Computed effective electron mass, effective hole mass and band gap of selected crystals of three elements

This table collects calculated effective electron mass, effective hole mass and band gap for 14 crystals of three elements, obtained with WC in Elk. The calculations used crystal structures that had been relaxed beforehand with PBEsol.

```
crystal   structure  electron mass (mₑ)  hole mass (mₑ)  band gap (eV)
ZnGeN2         R-3m               0.426             0.6            0.7
Al4Sb3As      P-43m               0.169             0.2            0.7
NaTlCl2      P4/mmm               0.528             1.0            2.7
InBN2         P-4m2               0.157             0.3            0.8
CaMg2As2      P-3m1               0.366             0.2            1.2
KZnP          P-6m2               0.135             0.2            0.8
KZnSb         P-6m2               0.051             0.1            0.4
Al2AsP          R3m               0.314             0.3            1.3
HfSiC2       P6_3mc               0.481             1.1            1.0
Cs2BrCl     Heusler               0.315             1.1            4.8
Tl3AsS3         R3m               0.313             0.4            0.7
ZnSiN2         R-3m               0.428             0.7            2.2
CaPbF4         R-3m               0.583             4.6            4.5
LaLuO3         P3m1               1.111             1.1            4.0
```

The effective hole mass of CaPbF4, 4.6 mₑ, is the largest value in the table, and that of KZnSb, 0.1 mₑ, is the smallest. The effective electron mass and the effective hole mass tend to rise together: a larger effective electron mass usually goes with a larger effective hole mass. The tendency does not hold for CaMg2As2 and Tl3AsS3. Although the effective electron mass of CaMg2As2 is larger (0.366 mₑ against 0.313 mₑ), its effective hole mass is smaller (0.2 mₑ against 0.4 mₑ). Another exception is found for ZnSiN2. With 0.428 mₑ, its effective electron mass is larger than the 0.315 mₑ of Cs2BrCl, but its effective hole mass (0.7 mₑ) is smaller than that of Cs2BrCl (1.1 mₑ).